**Exercise: comparing basal-plane lattice thermal conductivity at 300 K, density and minimum direct gap across crystals that contain gallium**

Using PBEsol as implemented in the unnamed plane-wave code, the basal-plane lattice thermal conductivity at 300 K, density and minimum direct gap were calculated for 12 crystals that contain gallium. The results are shown below.

<table>
<tr><th>crystal</th><th>structure</th><th>basal-plane lattice thermal conductivity at 300 K (W/(m K))</th><th>density (g/cm³)</th><th>minimum direct gap (eV)</th></tr>
<tr><td>Ga3Ru</td><td>P4_2/mnm</td><td>6.15</td><td>7.422</td><td>0.719</td></tr>
<tr><td>Ga4SbAsP2</td><td>I-42m</td><td>25.77</td><td>4.926</td><td>0.548</td></tr>
<tr><td>AlGa5As2P4</td><td>P3m1</td><td>28.64</td><td>4.233</td><td>0.881</td></tr>
<tr><td>Ga7As6P</td><td>R3m</td><td>30.19</td><td>5.157</td><td>0.556</td></tr>
<tr><td>Ga3AlAs4</td><td>P3m1</td><td>31.28</td><td>4.901</td><td>0.593</td></tr>
<tr><td>GaAs</td><td>wurtzite</td><td>31.87</td><td>5.305</td><td>0.431</td></tr>
<tr><td>Al3Ga2Sb5</td><td>I-4m2</td><td>32.44</td><td>4.759</td><td>0.605</td></tr>
<tr><td>Al3GaSb4</td><td>R3m</td><td>32.78</td><td>4.560</td><td>0.577</td></tr>
<tr><td>Al4GaP5</td><td>I-4</td><td>35.96</td><td>2.707</td><td>1.932</td></tr>
<tr><td>Ga4AsP3</td><td>P3m1</td><td>47.40</td><td>4.478</td><td>0.943</td></tr>
<tr><td>AlGa4P5</td><td>R3m</td><td>60.76</td><td>3.791</td><td>1.732</td></tr>
<tr><td>Al4GaN5</td><td>I-4</td><td>97.93</td><td>3.860</td><td>3.543</td></tr>
</table>

Looking down the minimum direct gap column, the largest value belongs to Al4GaN5 (3.543 eV) and the smallest to GaAs (0.431 eV). On the whole, the minimum direct gap decreases as the density increases.

Not every pair follows this. Although Ga3Ru has a higher density than Ga4SbAsP2 (7.422 g/cm³ against 4.926 g/cm³), its minimum direct gap is larger (0.719 eV against 0.548 eV). A mean minimum direct gap of 0.659 eV is found for the 6 crystals that contain arsenic, and one of 1.518 eV for the rest. With densities of 3.791 g/cm³ and 3.860 g/cm³, AlGa4P5 and Al4GaN5 are close in density, but their minimum direct gaps (1.732 eV and 3.543 eV) are not.